## A table of point defects in crystals that contain oxygen: maximum atomic spin moment and maximum gap near the Fermi level

Here are 7 point defects in crystals that contain oxygen, each with its maximum atomic spin moment and maximum gap near the Fermi level as calculated using r2SCAN in GPAW.

```
crystal,crystal structure,defect,max. spin moment of an atom (μB),max. gap near the Fermi level (eV)
HfVO4,Pmn2_1,"Bi-doped, cell of 24 atoms",1.0,0.637
YNbO4,P2/c,"W-doped, cell of 24 atoms",0.7,2.951
MgZnO2,Pm,"Mg vacancy (site 3 of 3), cell of 23 atoms",0.3,1.963
ZrO2,P4_2/nmc,6.25% P,0.2,1.560
Mg2As2O7,C2/m,"H interstitial, cell of 34 atoms",0.2,2.409
ZnO,zinc blende,"As-doped, cell of 32 atoms",0.2,0.463
Sc2Si2O7,C2/m,"Sr-doped, cell of 33 atoms",0.2,4.888
```

Plotting the maximum atomic spin moment against the maximum gap near the Fermi level for these crystals would give a scatter with no clear trend. For maximum gap near the Fermi level, Sr-doped Sc2Si2O7 sits at the upper end of the table with 4.888 eV and As-doped ZnO at the lower end with 0.463 eV.